Crystals of space group R3, minimum direct gaps from calculation

For 11 crystals of space group R3, the minimum direct gaps given below were calculated with HSE06@PBE using GPAW. The crystal structures were relaxed beforehand with PBE. Mean atomic mass is fixed by the formula and needs no calculation.

```
crystal      minimum direct gap (eV)  mean atomic mass (u)
Mg2HfGeO6                      5.478                  39.6
Li2ZrWO6                       5.016                  38.5
Li2HfWO6                       4.952                  47.2
Hf3Si3N8                       4.022                  52.3
YGaIn2O6                       3.623                  48.4
ZnCdGe2O6                      3.356                  41.9
Zr3Sn3N8                       2.098                  53.0
Al3GaIn4S12                    1.961                  49.7
Li2HfWS6                       1.574                  56.9
HfAg2WS6                       1.265                  77.0
Li2HfWSe6                      0.968                  85.0
```

Of the crystals listed, Mg2HfGeO6 has the largest minimum direct gap (5.478 eV) and Li2HfWSe6 the smallest minimum direct gap (0.968 eV). A higher mean atomic mass tends to go with a smaller minimum direct gap.

Although the mean atomic mass of Hf3Si3N8 is higher than that of ZnCdGe2O6 (52.3 u against 41.9 u), its minimum direct gap is larger (4.022 eV against 3.356 eV). The minimum direct gap decreases steadily down the group: Li2HfWO6 4.952 eV, Li2HfWS6 1.574 eV, Li2HfWSe6 0.968 eV. The mean atomic mass of Hf3Si3N8 (52.3 u) is close to that of Zr3Sn3N8 (53.0 u), while the minimum direct gap is 4.022 eV and 2.098 eV respectively.